**Density of states near the Fermi level, Fermi velocity and mean nearest-neighbour distance of crystals that contain silicon**

Here we look at 8 crystals that contain silicon. For each one, r2SCAN calculations in the unnamed code gave the density of states near the Fermi level, Fermi velocity and mean nearest-neighbour distance shown in the table.

| crystal | DOS within 0.2 eV of the Fermi level (states/eV per atom) | mean Fermi velocity (×10⁵ m/s) | mean nearest-neighbour distance (Å) |
|---|---|---|---|
| HfWSiGe (Pmmm) | 0.52 | 5.7 | 2.646 |
| CoNiSi2 (P4/mmm) | 0.48 | 4.3 | 2.387 |
| SiSn (I-4m2) | 0.38 | 12.9 | 2.767 |
| CoWSi2 (P4/mmm) | 0.58 | 4.8 | 2.524 |
| ZrMoSiC (R3m) | 0.30 | 3.0 | 2.301 |
| BaSi2 (P6/mmm) | 0.58 | 5.9 | 2.749 |
| HfNbSi (P3m1) | 0.58 | 4.7 | 2.565 |
| HfTiSiGe (Cmm2) | 0.47 | 4.0 | 2.614 |

The mean nearest-neighbour distance ranges from 2.301 Å for ZrMoSiC up to 2.767 Å for SiSn. As a rule, the higher the Fermi velocity, the larger the mean nearest-neighbour distance, though not without exceptions. One pair that goes against it is CoWSi2 (Fermi velocity 4.8 ×10⁵ m/s, mean nearest-neighbour distance 2.524 Å) and HfTiSiGe (Fermi velocity 4.0 ×10⁵ m/s, mean nearest-neighbour distance 2.614 Å). CoWSi2 has the higher Fermi velocity, yet its mean nearest-neighbour distance is smaller.